Using BLYP in SIESTA 5.4.2, we calculated the densities of states near the Fermi level of 9 crystals of two elements, which the table below summarizes. The calculations start from structures previously relaxed with PBEsol. No calculation enters the mean atomic mass, which is fixed by the chemical formula.

```
crystal,structure,DOS within 0.2 eV of the Fermi level (states/eV per atom),mean atomic mass (u)
TiN,P6_3/mmc,0.55,31
ScB2,P6/mmm,0.30,22
Fe3Ge,Cu3Au type,0.70,60
LuIn3,Cu3Au type,0.41,130
TiGe2,Fddd,0.36,64
Re3B,Cmcm,0.55,142
Fe3Pt,Cu3Au type,1.08,91
Co3Rh,Cu3Au type,1.37,70
BaGe2,I4_1/amd,0.39,94
```

Ordering the crystals by mean atomic mass does not produce a recognizable trend in the density of states near the Fermi level.